Films that contain indium: calculated band gap and surface energy

In the table that follows, each of 10 films that contain indium is listed with its band gap and surface energy, as calculated in GPAW with PBEsol.

| crystal | crystal structure | film | band gap (eV) | surface energy (J/m²) |
|---|---|---|---|---|
| AlGaInSb3(010) | Imm2 | 6.7 Å | 0.0 | 0.6 |
| GaIn4Te5(100) | C2/m | 18.6 Å | 0.0 | 0.4 |
| LuInCu2(110) | Heusler | 6.8 Å | 0.0 | 1.4 |
| Na2Li4InSb(10-10) | R-3m | 6.9 Å | 0.0 | 0.6 |
| In2SbAs(11-20) | R3m | 8.9 Å | 0.7 | 0.5 |
| GaInN2(11-20) | P3m1 | 8.4 Å | 0.8 | 1.6 |
| AlInAsP(010) | Cc | 12.2 Å | 1.1 | 0.7 |
| NaInS2(11-20) | R-3m | 5.7 Å | 1.4 | 0.6 |
| GaInAsP(11-20) | P3m1 | 4.1 Å | 1.7 | 0.5 |
| AlInO3(11-20) | R3c | 7.7 Å | 1.8 | 1.4 |

Taking the 3 crystals that contain antimony as one group, we find a mean band gap of 0.2 eV, and for all other crystals 1.0 eV. In this set of crystals, knowing the band gap tells us little about the surface energy.